The density, formation energy and volume per atom of 10 crystals that contain germanium appear in the table that follows. They come from calculations with PBE, carried out in GPAW. We should add that the mean atomic mass comes from the formula of each crystal rather than from the calculations.

```
crystal     structure  density (g/cm³)  formation energy (eV/atom)  mean atomic mass (u)  volume per atom (Å³)
SiGe7              R3              5.3                        0.16                 67.06                 21.14
Ge2Sn           P-3m1              5.2                        0.04                 87.99                 27.93
Mg3In3SiGe         P1              4.6                        0.03                 64.76                 23.39
Si3Ge            P2/m              3.1                        0.02                 39.22                 21.27
W2MoSiGe5          C2             10.4                        0.01                 94.98                 15.12
Be2Ge2AsP3         Pm              3.7                       -0.20                 41.39                 18.53
ZrCo6Ge6       P6/mmm              8.5                       -0.33                 67.74                 13.31
Zr4Si3Ge         P2/m              5.8                       -0.59                 65.22                 18.55
GeSnO4         I4_1/a              6.5                       -1.49                 42.56                 10.79
ZrHfSiGeO8      I-4m2              5.9                       -2.80                 41.54                 11.62
```

- The volume per atom and the formation energy broadly rise together: the crystals with a larger volume per atom are, for the most part, those with a higher formation energy.
- Compare Mg3In3SiGe with SiGe7: Mg3In3SiGe has the larger volume per atom, 23.39 Å³ as against 21.14 Å³, and yet its formation energy (0.03 eV/atom) is lower than that of SiGe7 (0.16 eV/atom).
- Of all the crystals listed, Ge2Sn has the largest volume per atom (27.93 Å³) and GeSnO4 the smallest (10.79 Å³).